Calculated outward shift of the neighbours and density of states near the Fermi level of point defects in crystals that contain nickel

Collected here are the outward shift of the neighbours and density of states near the Fermi level of 13 point defects in crystals that contain nickel. None of the values is taken from experiment, since each was obtained in a PBEsol calculation with VASP 6.6.1.

\begin{tabular}{lrrrr}
\hline
crystal & crystal structure & defect & mean outward shift of neighbours (Å) & DOS within 0.4 eV of the Fermi level (states/eV per atom) \\
\hline
CaNi2 & cubic Laves & Ca-on-Ni antisite, cell of 24 atoms & 0.1 & 0.71 \\
TiAlNi2 & Heusler & Al-on-Ni antisite, cell of 32 atoms & 0.1 & 0.72 \\
Ti2Ni & antifluorite & Ti-on-Ni antisite, cell of 24 atoms & 0.1 & 1.56 \\
NiSi2 & fluorite & Si vacancy, cell of 23 atoms & 0.1 & 0.28 \\
HfCoNiSi2 & I-4m2 & Ni-on-Co antisite, cell of 25 atoms & 0.0 & 0.63 \\
Al4Co2NiIr & Pmm2 & Co-on-Ni antisite, cell of 32 atoms & 0.0 & 0.47 \\
TiCoNiSi6 & P3m1 & Si vacancy (next to 1 Co, 3 Ni and 6 Si), cell of 35 atoms & 0.0 & 0.37 \\
NiRu & R-3m & Ni-on-Ru antisite, cell of 32 atoms & 0.0 & 1.45 \\
FeNi6Sb & P4/mmm & Ni vacancy (next to 4 Fe and 8 Ni), cell of 31 atoms & 0.0 & 0.83 \\
TiNi4Mo & F-43m & Ti vacancy, cell of 23 atoms & 0.0 & 1.45 \\
FeNiPd2 & P2/m & Ni-on-Pd antisite (next to 4 Fe, 2 Ni and 6 Pd), cell of 32 atoms & 0.0 & 1.04 \\
NiAs & NiAs type & Ni vacancy, cell of 31 atoms & 0.0 & 0.56 \\
TiNiSi2 & Pmmn & Ti vacancy, cell of 31 atoms & -0.1 & 0.47 \\
\hline
\end{tabular}

The density of states near the Fermi level spans a range from 0.28 states/eV per atom for the Si vacancy in NiSi2 up to 1.56 states/eV per atom for the Ti-on-Ni antisite in Ti2Ni. Comparing the outward shift of the neighbours with the density of states near the Fermi level, we find no consistent pattern in these data. Splitting the table into the 4 crystals that contain silicon and the rest, we obtain mean density of states near the Fermi level values of 0.44 states/eV per atom and 0.98 states/eV per atom, respectively.